None of the values in this table are measured. The bulk modulus and lattice parameter a of these 11 crystals with the cubic perovskite structure come from MACE-MPA-0 calculations carried out in MACE 0.3.16.

| crystal | bulk modulus (GPa) | a (Å) |
|---|---|---|
| CsPbBr3 | 20.93 | 6.013 |
| InPbO3 | 91.64 | 4.207 |
| MgPbO3 | 126.61 | 4.175 |
| NaSbO3 | 148.72 | 3.965 |
| AlGaO3 | 151.19 | 3.712 |
| KNbO3 | 159.12 | 4.057 |
| HfPbO3 | 172.37 | 4.158 |
| BaSiO3 | 180.03 | 3.844 |
| TaPbO3 | 180.66 | 4.094 |
| TiBiO3 | 182.11 | 3.964 |
| YGaO3 | 188.77 | 3.841 |

In most cases, going to a crystal with a higher bulk modulus brings a smaller lattice parameter a. TaPbO3 and AlGaO3 run against this: TaPbO3 has the higher bulk modulus (180.66 GPa against 151.19 GPa), yet its lattice parameter a is larger (4.094 Å against 3.712 Å).